**Computed density and volume per atom for crystals that contain indium**

For 11 crystals that contain indium, the density and volume per atom were calculated with PET-MAD-S 1.6 in UPET. The results are given in the following table.

```
crystal,density (g/cm³),volume per atom (Å³)
GaInSbAs (Cm),5.512,28.71
Al7Ga2InSb6As4 (Pm),4.495,27.21
MgIn2As (Cm),5.478,24.92
GaIn3S4 (I422),4.604,24.45
In2Ag (R3m),8.228,22.71
InP (P4/mmm),5.577,21.71
GaInP2 (P4/mmm),5.418,18.89
In6SbN5 (Cm),6.776,17.99
GaInN2 (Cm),6.592,13.39
Na3InF6 (P2_1/c),3.724,13.28
Zn3GaInO6 (R3m),6.131,11.74
```

No clear relation between volume per atom and density is apparent in this table. Dividing the mean atomic mass by the volume per atom gives the density. When these are in u and Å³ respectively, multiplication by 1.6605 gives g/cm³.

At 8.228 g/cm³, the density of In2Ag is the highest in this set. That of Na3InF6, at 3.724 g/cm³, is the lowest. A close match in volume per atom does not imply a close match in density. The volume per atom of GaInN2 is 13.39 Å³ and that of Na3InF6 is 13.28 Å³, while the corresponding densities are 6.592 g/cm³ and 3.724 g/cm³.